### Band gaps, computed for crystals that contain fluorine

The following table gives band gaps for 8 crystals that contain fluorine, as calculated by ABINIT at the PW91 level. All structures had been relaxed beforehand using PBE. The column for mean atomic mass is computed from the formula alone.

| crystal | mean atomic mass (u) | band gap (eV) |
|---|---|---|
| Na2NiF6 (Fm-3m) | 24.30 | 1.42 |
| Sr2NF (R-3m) | 52.06 | 1.47 |
| K2NiF6 (Fm-3m) | 27.88 | 1.57 |
| Cs2NiF6 (Fm-3m) | 48.72 | 1.59 |
| Rb2NiF6 (Fm-3m) | 38.18 | 1.62 |
| Cs4HBr2F (Cmmm) | 88.93 | 3.17 |
| CaF2 (Pmc2_1) | 26.02 | 6.32 |
| KAlF4 (I-4m2) | 23.68 | 6.49 |

No clear dependence of mean atomic mass on band gap is apparent in these data. The 4 crystals that contain nickel have a mean band gap of 1.55 eV. For the others, the mean is 4.36 eV.

Measured band gaps are usually larger than those obtained with PW91.